How crystals that contain germanium compare in minimum optical phonon frequency and density

Here we compare 12 crystals that contain germanium by their minimum optical phonon frequency and density. Every value comes from a PET-OMat-S+D3(BJ) calculation in UPET 0.3.1.

```
crystal     structure  min. optical phonon at Γ (cm⁻¹)  density (g/cm³)
Ti3GeO8          P312                            12.15             2.15
MgGeN2           P3m1                           142.17             4.32
CsRbGe2I6      P4/mmm                           −93.97             4.55
TiGeC2         P6_3mc                            77.14             4.77
WGeO5            I4mm                          −180.00             4.83
Ga2CdGeAs4      I-42m                            43.03             5.37
GeSn2Se5S          Cm                            52.11             5.63
GePbAs2           R3m                            39.00             5.92
SiGeSnN4           Cm                           105.23             6.23
GeSnO4           Cmmm                            87.73             6.43
ZrGeTe         P4/nmm                           101.19             7.67
Hf2GeN4            Pm                          −147.42             7.77
```

No crystal here has a minimum optical phonon frequency above that of MgGeN2, 142.17 cm⁻¹, and none falls below that of WGeO5, −180.00 cm⁻¹. The minimum optical phonon frequencies scatter without a clear trend when we order the crystals by density. The phonon table follows a common convention: it writes imaginary frequencies as negative values. Any such value signals that the structure is not stable as it stands.